### Band gaps of crystals that contain tellurium

This table gathers calculated band gaps for 10 crystals that contain tellurium. The calculations were done in Quantum ESPRESSO 7.5 with PBEsol. The column with the mean atomic mass needs no calculation, since the formula fixes it.

| crystal | structure | mean atomic mass (u) | band gap (eV) |
|---|---|---|---|
| Ca2TeO5 | C2/c | 36.0 | 2.52 |
| Mg4Te2SeS | Aem2 | 57.9 | 2.08 |
| AuSbTe2O8 | P2 | 58.5 | 0.64 |
| NaPTeSe | R3m | 65.1 | 0.66 |
| MnTe | Cmcm | 91.3 | 0.00 |
| Cr5Te8 | C2/m | 98.5 | 0.00 |
| Ge4PbTe2Se3 | R3m | 99.0 | 0.29 |
| Zn2HgTe3 | I-4m2 | 119.0 | 0.39 |
| InTe | C2/m | 121.2 | 0.00 |
| CdSiPbTe4 | R3m | 122.6 | 0.00 |

Compare Mg4Te2SeS and AuSbTe2O8. Their mean atomic masses are close, at 57.9 u and 58.5 u, while the band gap is 2.08 eV for Mg4Te2SeS and 0.64 eV for AuSbTe2O8. The mean atomic mass and the band gap mostly move in opposite directions here. Zn2HgTe3 and MnTe go against this. Although Zn2HgTe3 has the higher mean atomic mass of the two, 119.0 u against 91.3 u, its band gap is larger, 0.39 eV against 0.00 eV.